Crystals that contain indium and their shear modulus, mean nearest-neighbour distance, longitudinal speed of sound and transverse speed of sound

This table lists shear modulus, mean nearest-neighbour distance, longitudinal speed of sound and transverse speed of sound for 11 crystals that contain indium, all calculated with MACE-MPA-0 in MACE 0.3.16.

| crystal | structure | shear modulus (GPa) | mean nearest-neighbour distance (Å) | longitudinal speed of sound (km/s) | transverse speed of sound (km/s) |
|---|---|---|---|---|---|
| Al2Ga3InSb6 | P31m | 24.1 | 2.695 | 4.03 | 2.2 |
| In6As5N | P31m | 23.7 | 2.477 | 4.02 | 2.1 |
| InAgPt6 | P4/mmm | 54.6 | 2.835 | 3.79 | 1.8 |
| Sc8AlInN10 | P4/m | 145.7 | 2.195 | 9.15 | 5.6 |
| Al2In4B2Sb3As5 | Amm2 | 19.4 | 2.403 | 3.97 | 1.9 |
| Y3Sc4InN8 | Pm | 127.4 | 2.290 | 8.01 | 4.9 |
| ScIn3 | Cu3Au type | 25.3 | 3.207 | 3.61 | 1.9 |
| In2AgAu2 | P-3m1 | 12.5 | 2.832 | 2.71 | 1.1 |
| AlGa3InBP6 | P1 | 39.7 | 2.248 | 5.89 | 3.2 |
| InAg6Sn | P4/mmm | 16.8 | 2.998 | 3.07 | 1.3 |
| InB4Sb4P | I-4 | 32.4 | 2.203 | 4.83 | 2.4 |

Mean nearest-neighbour distance and longitudinal speed of sound mostly pull in opposite directions in this table. One exception is Al2Ga3InSb6 against Al2In4B2Sb3As5: Al2Ga3InSb6 has the larger mean nearest-neighbour distance (2.695 Å versus 2.403 Å), but its longitudinal speed of sound is higher, 4.03 km/s versus 3.97 km/s. Sc8AlInN10 and InB4Sb4P show that matching mean nearest-neighbour distance doesn't mean matching longitudinal speed of sound: 2.195 Å and 2.203 Å for mean nearest-neighbour distance, but 9.15 km/s and 4.83 km/s for longitudinal speed of sound. Of all the crystals listed, ScIn3 comes out with the largest mean nearest-neighbour distance, 3.207 Å, while Sc8AlInN10 has the smallest, 2.195 Å.